### Computed mean nearest-neighbour distance and work function of selected films with (010) faces that contain molybdenum

For this report I calculated the mean nearest-neighbour distance and work function of 8 films with (010) faces that contain molybdenum, using PBEsol in Quantum ESPRESSO, and the results are gathered in the table below.

| crystal | crystal structure | film | mean nearest-neighbour distance (Å) | work function (eV) |
|---|---|---|---|---|
| Li2VMoO4(010) | C2/m | 6.9 Å | 1.951 | 3.2 |
| TiMo3CN(010) | Imm2 | 8.5 Å | 2.048 | 4.1 |
| ZrHfMo2C4(010) | C2/m | 6.3 Å | 2.082 | 3.8 |
| HfMoSi(010) | Pnma | 3.5 Å | 2.459 | 4.0 |
| WMo(010) | Cmme | 4.4 Å | 2.562 | 4.6 |
| W3Mo2(010) | Fmmm | 4.4 Å | 2.564 | 4.6 |
| NbW2Mo2(010) | Fmm2 | 6.7 Å | 2.685 | 4.8 |
| TaNbW2Mo2(010) | Amm2 | 6.8 Å | 2.707 | 4.8 |

In most cases a larger work function goes with a larger mean nearest-neighbour distance. TiMo3CN(010) and ZrHfMo2C4(010) are a case where the tendency fails, since TiMo3CN(010) has the larger work function (4.1 eV compared with 3.8 eV) but a mean nearest-neighbour distance that is smaller (2.048 Å compared with 2.082 Å). For the 4 crystals that contain tungsten, the average work function comes to 4.7 eV, against 3.8 eV for the remaining crystals.